Work function and density of states near the Fermi level of films that contain silicon: calculated values

The table lists the work function and density of states near the Fermi level of 9 films that contain silicon, as calculated with r2SCAN in VASP 6.6.1. Before the values were calculated, the structures were relaxed with PBEsol.

| crystal | crystal structure | film | work function (eV) | DOS within 0.2 eV of the Fermi level (states/eV per atom) |
|---|---|---|---|---|
| PtSi(001) | Pnma | 5.9 Å | 4.8 | 0.50 |
| Si3C(100) | Pmn2_1 | 8.4 Å | 4.9 | 0.15 |
| HfSi2(100) | Cmcm | 9.1 Å | 4.6 | 0.48 |
| NbSiAs(100) | P4/nmm | 7.0 Å | 4.5 | 0.53 |
| Ni4SiGe(100) | Pmn2_1 | 7.5 Å | 5.0 | 0.64 |
| TiPtSi2(010) | Pmn2_1 | 16.4 Å | 4.1 | 0.42 |
| Zr2Hf3Si10(001) | – | 9 Å, Zr at the surface | 4.3 | 0.33 |
| ZrRuSi2(010) | Pmc2_1 | 21.2 Å | 3.0 | 0.53 |
| LuOs2Si2(100) | I4/mmm | 8.2 Å | 4.7 | 0.80 |

The work function ranges from 3.0 eV for ZrRuSi2(010) to 5.0 eV for Ni4SiGe(100). Across these crystals, the density of states near the Fermi level gives no clear indication of the work function.